# Calculated maximum atomic spin moment and gap between filled and empty levels of point defects in crystals that contain oxygen

For 18 point defects in crystals that contain oxygen, the maximum atomic spin moment and gap between filled and empty levels were calculated in SIESTA 5.4.2 with LDA, and the table collects the results. The geometries used here came from an earlier relaxation with PBEsol.

| crystal | crystal structure | defect | max. spin moment of an atom (μB) | gap between filled and empty levels (eV) |
|---|---|---|---|---|
| ScZnGaO4 | R3m | Cd-doped, cell of 28 atoms | 0.14 | 0.00 |
| SnSiO4 | I-4 | Bi-doped, cell of 30 atoms | 0.19 | 0.25 |
| HfGeO4 | P6_3mc | H-doped, cell of 36 atoms | 0.33 | 0.49 |
| Al2O3 | R-3 | Al vacancy (site 1 of 3), cell of 69 atoms | 0.33 | 0.00 |
| SnC3O8 | C2 | Al-doped, cell of 24 atoms | 0.36 | 0.48 |
| Na2TaNbO6 | R-3 | Na-on-Ta antisite, cell of 40 atoms | 0.39 | 0.00 |
| Ga2CdO4 | spinel | Ga vacancy, cell of 27 atoms | 0.41 | 0.00 |
| LiTaO3 | Cmcm | Br-doped, cell of 30 atoms | 0.42 | 0.23 |
| Ba2ZrSnO6 | P4/mmm | P-doped, cell of 40 atoms | 0.49 | 0.00 |
| Y2ScAlO6 | P-6m2 | H interstitial, cell of 31 atoms | 0.50 | 0.26 |
| ZrO2 | P2_1/c | Nb-doped, cell of 24 atoms | 0.55 | 0.00 |
| GeSnO4 | Cmmm | Ge vacancy, cell of 23 atoms | 0.56 | 0.00 |
| HfSiO4 | I4_1/amd | Re-doped, cell of 48 atoms | 0.72 | 0.09 |
| MgSiO3 | C2/c | 8.33% N | 0.82 | 0.64 |
| GeO2 | P3_121 | Ge vacancy, cell of 26 atoms | 0.95 | 0.10 |
| CdSO4 | Pmn2_1 | S-on-Cd antisite, cell of 24 atoms | 1.27 | 0.23 |
| CaSO4 | Cmcm | S vacancy, cell of 35 atoms | 1.43 | 1.36 |
| Cr2O3 | R-3c | H interstitial, cell of 41 atoms | 2.83 | 0.19 |

The maximum atomic spin moment and the gap between filled and empty levels did not appear to be related in any clear way here.